For 7 films that contain aluminium, we calculated the band gap and electron affinity with PBEsol in VASP, and the results are gathered in the table below.

| crystal | crystal structure | film | band gap (eV) | electron affinity (eV) |
|---|---|---|---|---|
| BaAl2Te4(100) | I422 | 16.9 Å | 1.673 | 3.718 |
| AlAs(10-10) | – | 14 Å, As at the surface | 1.395 | 3.965 |
| Al6AsP4N(100) | – | 8 Å, N at the surface | 1.263 | 4.040 |
| AlIn3As2P2(010) | Cm | 8.3 Å | 1.176 | 4.021 |
| Al3SbAs2(100) | Imm2 | 8.3 Å | 0.965 | 4.251 |
| Al2In2PN3(010) | Cm | 5.3 Å | 0.789 | 4.535 |
| Al3Ga2Sb5(100) | C2 | 9.7 Å | 0.505 | 4.121 |

Crystals with a larger electron affinity mostly have a smaller band gap, although this is a tendency rather than a strict rule. Not every pair follows this. Although Al6AsP4N(100) has a larger electron affinity than AlIn3As2P2(010) (4.040 eV against 4.021 eV), its band gap is larger (1.263 eV against 1.176 eV). The largest band gap in the table belongs to BaAl2Te4(100) (1.673 eV). The smallest band gap belongs to Al3Ga2Sb5(100) (0.505 eV).